Results for point defects in crystals that contain sulfur: maximum shift of a host atom, defect formation energy and outward shift of the neighbours

The table lists the maximum shift of a host atom, defect formation energy and outward shift of the neighbours of 10 point defects in crystals that contain sulfur, calculated with PET-OMat-S+D3(BJ) in UPET 0.3.1.

```
crystal,crystal structure,defect,max. shift of a host atom (Å),defect formation energy (eV),mean outward shift of neighbours (Å)
Cd5HgS6,Cm,"Cd vacancy (site 3 of 5), cell of 23 atoms",0.18,3.95,-0.103
WMo3S8,Pmm2,"S vacancy (site 4 of 4), cell of 23 atoms",0.04,3.46,-0.008
W2Mo3Se7S3,Cm,"W vacancy (next to 3 S and 3 Se), cell of 29 atoms",0.23,5.18,-0.012
ZnCd5S6,P3m1,"S vacancy (site 4 of 6), cell of 47 atoms",0.88,3.27,-0.082
CuIrGeS4,Imma,"S-on-Ir antisite, cell of 28 atoms",0.08,2.98,0.067
Zn4Cd2Te3S3,Cm,"Cd vacancy (next to 2 S and 2 Te), cell of 35 atoms",1.00,1.84,-0.426
MoSeS,P-6m2,"Se-on-S antisite, cell of 24 atoms",0.03,0.46,0.026
ZnS,P6_3mc,"Zn vacancy (site 3 of 4), cell of 47 atoms",0.16,2.09,-0.110
NbS2Cl2,C2/m,"S vacancy (site 1 of 2), cell of 29 atoms",1.09,1.18,-1.089
Sn4Se7S,Pm,"S-on-Sn antisite (site 3 of 4), cell of 24 atoms",0.17,2.29,-0.079
```

The outward shift of the neighbours ranges from -1.089 Å for the S vacancy in NbS2Cl2 to 0.067 Å for the S-on-Ir antisite in CuIrGeS4. Where the maximum shift of a host atom is larger, the outward shift of the neighbours is usually smaller. Compare the W vacancy in W2Mo3Se7S3 and the Zn vacancy in ZnS: maximum shift of a host atom 0.23 Å and 0.16 Å, outward shift of the neighbours -0.012 Å and -0.110 Å. Despite the larger maximum shift of a host atom, the W vacancy in W2Mo3Se7S3 has the larger outward shift of the neighbours.

The energies refer to neutral defects and to atoms taken from or given to the pure elements.